## Computed formation energy and net spin moment per atom for a set of crystals that contain manganese

Using VASP at the PBE+U level, we calculated the formation energy and net spin moment per atom of 13 crystals that contain manganese. The results are tabulated below.

```
crystal      structure  formation energy (eV/atom)  net moment per atom (μB)
MnAlNiO4          Imma                      -2.224                     0.857
LuMn3Ni4O12       Im-3                      -1.708                     0.800
Cs2KMn2O4         Cmcm                      -1.720                     0.778
CaYMn2O6        Pmn2_1                      -2.794                     0.700
BaNaMnF6            Cc                      -3.344                     0.444
LiMnAlO4          Pnma                      -2.547                     0.429
VMnAg4O6          C2/c                      -1.220                     0.333
MnFeBi2O6       P2_1/c                      -1.725                     0.100
SrMn2As2O8         R-3                      -2.172                     0.000
Sr2CaMn2O7        Cmcm                      -2.606                     0.000
MgMnRu3O8       P6_3mc                      -1.747                     0.000
Nb2VMn2O8         C2/c                      -2.627                     0.000
Na2Mn2O3      P4_32_12                      -1.802                     0.000
```

No clear trend links the net spin moment per atom to the formation energy across this set. Whether each of these crystals can be made is not something this type of calculation can establish, and some exist only on paper.